The table lists 9 crystals of the NiAs type that contain tellurium together with their mean nearest-neighbour distance and lattice parameter c, as calculated with CHGNet 0.3.0 in the chgnet package. The mean atomic mass is given by the formula of each crystal and is not an output of the calculations.

```
crystal  mean nearest-neighbour distance (Å)  mean atomic mass (u)   c (Å)
FeTe                                  2.6140                    92  5.0972
CoTe                                  2.6150                    93  5.3268
NiTe                                  2.6453                    93  5.2400
PtTe                                  2.8300                   161  5.8747
MnTe                                  2.8409                    91  6.0636
CrTe                                  2.8551                    90  6.2958
ZrTe                                  2.9388                   109  7.9530
GeTe                                  3.0189                   100  7.4957
PbTe                                  3.2948                   167  8.0813
```

As a rough rule here, the larger the mean nearest-neighbour distance, the larger the lattice parameter c. NiTe and CoTe go against this. The mean nearest-neighbour distance of NiTe is larger (2.6453 Å versus 2.6150 Å), but its lattice parameter c, 5.2400 Å, is smaller than the 5.3268 Å of CoTe.